### Computed values of density of states near the Fermi level and change in volume per atom for point defects in crystals that contain palladium

I used VASP with r2SCAN to calculate the density of states near the Fermi level and change in volume per atom of 12 point defects in crystals that contain palladium. The table collects the results.

```
crystal      crystal structure                      defect  DOS within 0.4 eV of the Fermi level (states/eV per atom)  change in volume (%)
PdPtSi2                 Pmn2_1                      25% Sb                                                       0.32                 10.51
CoNi2PdSi4                  Pm                    12.5% Pt                                                       0.26                  1.79
PdPtTe2Se2                  Pm   I-doped, cell of 24 atoms                                                       0.34                  1.53
Cu2AuPd6Sn3               Pmmm                      25% Ga                                                       0.41                  1.49
Zr2TiPdSi4                  Pm                      25% Ga                                                       0.52                  1.10
Ti2Pd3                    Cmcm                    8.33% Ag                                                       0.77                  0.89
PdIr5                    P-3m1                      25% Pt                                                       1.01                  0.07
ThPd2Si2                I4/mmm  Pt-doped, cell of 25 atoms                                                       0.45                  0.03
Al2Pd             antifluorite                    12.5% Pt                                                       0.38                  0.02
SrPd5                   P6/mmm                    16.7% La                                                       0.79                 −0.10
PdPt3Si2Ge2                 Pm                    12.5% Al                                                       0.25                 −0.46
NiPdSi2                 Pmc2_1                      25% Li                                                       0.27                 −0.58
```

In these data the change in volume per atom shows no clear dependence on the density of states near the Fermi level. Separating out the 3 crystals that contain platinum gives a mean change in volume per atom of 3.86 % for them and 0.52 % for the rest. No crystal here has a change in volume per atom above that of PdPtSi2 with 25% Sb (10.51 %) or below that of NiPdSi2 with 25% Li (−0.58 %).